Density and volume per atom of crystals of three elements

We use VASP with PBE to calculate the density and volume per atom of 14 crystals of three elements. The table shows the results. The column for mean atomic mass needs no calculation, since the formula alone determines it.

\begin{tabular}{lrrrr}
\hline
crystal & structure & mean atomic mass (u) & density (g/cm³) & volume per atom (Å³) \\
\hline
NaTi2Pt3 & P-3m1 & 117.33 & 11.3 & 17.18 \\
ZnTlO2 & P4/mmm & 75.44 & 8.8 & 14.31 \\
Hf2AlN3 & P6\_3mc & 71.00 & 8.7 & 13.54 \\
HfZnN & P6\_3/mmc & 85.96 & 7.9 & 18.06 \\
Be2WN3 & Cmmm & 40.65 & 7.8 & 8.65 \\
VTlSe3 & cubic perovskite & 98.45 & 6.8 & 24.04 \\
GaInBi2 & P-4m2 & 150.63 & 6.8 & 36.85 \\
Zn2CdO3 & P6/mmm & 48.53 & 6.6 & 12.16 \\
GaAlN2 & P-4m2 & 31.18 & 4.6 & 11.19 \\
SiGe2N2 & I4/mmm & 40.27 & 4.4 & 15.05 \\
ZnBe4Se & F-43m & 30.07 & 4.4 & 11.46 \\
LiGaO4 & P4/mmm & 23.44 & 4.1 & 9.48 \\
RbVS3 & cubic perovskite & 46.52 & 3.7 & 21.06 \\
Mg5ZnS6 & P-3m1 & 31.61 & 3.0 & 17.64 \\
\hline
\end{tabular}

Most crystals follow one pattern here: the larger the volume per atom, the higher the mean atomic mass. Compared with Hf2AlN3, Mg5ZnS6 goes against the trend. It has a larger volume per atom, 17.64 Å³ instead of 13.54 Å³, and still its mean atomic mass of 31.61 u is lower than the 71.00 u of Hf2AlN3. At 36.85 Å³, the volume per atom of GaInBi2 is the largest volume per atom in the table. The smallest volume per atom belongs to Be2WN3, with 8.65 Å³.

The densities may be slightly too low, since PBE usually gives volumes a little larger than measured.